Calculated elastic constant C44, shear modulus and Poisson's ratio for crystals of four elements

The table lists the elastic constant C44, shear modulus and Poisson's ratio of 7 crystals of four elements, calculated with MACE-MPA-0+D3(BJ) in MACE 0.3.16.

| crystal | structure | C44 (GPa) | shear modulus (GPa) | Poisson's ratio |
|---|---|---|---|---|
| CsCdAs3O6 | R3 | 12.8 | 6.37 | 0.3622 |
| Zn2Cd2TeSe3 | R3m | 11.7 | 14.36 | 0.3629 |
| GaIn3Bi2As2 | P-4m2 | 23.4 | 15.54 | 0.3591 |
| MgAl2Se2S2 | R-3m | 17.0 | 24.66 | 0.2940 |
| WMoTe2S2 | P-6m2 | 13.4 | 30.70 | 0.2149 |
| HfZnAl2O6 | P-3m1 | 53.2 | 70.90 | 0.2691 |
| LaTaSi2O8 | I-4m2 | 60.7 | 73.28 | 0.3291 |

The Poisson's ratio is highest for Zn2Cd2TeSe3, at 0.3629, and lowest for WMoTe2S2, at 0.2149. There is a tendency for the shear modulus to be lower when the Poisson's ratio is higher. LaTaSi2O8 and WMoTe2S2 go against this tendency. LaTaSi2O8 has the higher Poisson's ratio (0.3291 against 0.2149), yet its shear modulus is higher: 73.28 GPa against 30.70 GPa.